Table of formation energy, mean nearest-neighbour distance and density for crystals that contain yttrium

Calculated values of formation energy, mean nearest-neighbour distance and density are given below for 18 crystals that contain yttrium. All calculations were performed with PET-MAD-S 1.6 in UPET 0.3.1.

```
crystal        structure  formation energy (eV/atom)  mean nearest-neighbour distance (Å)  density (g/cm³)
ThY3          Cu3Au type                      0.0414                               3.5815             6.37
YGe2Pb2            P-3m1                     -0.3245                               2.8514             7.54
YScAs2            P4/mmm                     -1.6799                               2.8304             5.17
Y2PBrCl2            Pmmm                     -2.0110                               2.7361             3.56
Y3BiCl12           Im-3m                     -2.1923                               2.6338             2.50
YGaP2              P-4m2                     -0.7452                               2.4893             3.58
Y6AlInN8            C2/m                     -1.6030                               2.3304             6.01
Y3Sc2InN6             Cm                     -1.6985                               2.3148             5.81
Y2ScIn3N6             C2                     -0.9973                               2.3063             6.91
YSc2In3N6           P3m1                     -1.0354                               2.3051             6.76
Y2ScGaN4             R3m                     -1.5194                               2.2991             5.81
YSc5N6              Pmmm                     -2.1502                               2.2454             4.64
Y4AlGaIn4N10          Pm                     -0.8732                               2.2417             6.87
YSc6Ga3N10          Amm2                     -1.5219                               2.1488             5.25
Y2Al3N5             Immm                     -1.3455                               2.1166             4.91
Y3AlN4             P-43m                     -1.5521                               2.0767             4.53
Y2AlGaN4            Pmm2                     -1.2694                               2.0263             5.03
YScAg2H8             I-4                     -0.2461                               1.9259             4.77
```

The mean nearest-neighbour distance ranges from 1.9259 Å for YScAg2H8 to 3.5815 Å for ThY3. Across the table, the mean nearest-neighbour distance shows no clear dependence on the density. For YScAs2 and YSc6Ga3N10, the values of density lie close together (5.17 g/cm³, 5.25 g/cm³), whereas those of mean nearest-neighbour distance do not (2.8304 Å, 2.1488 Å).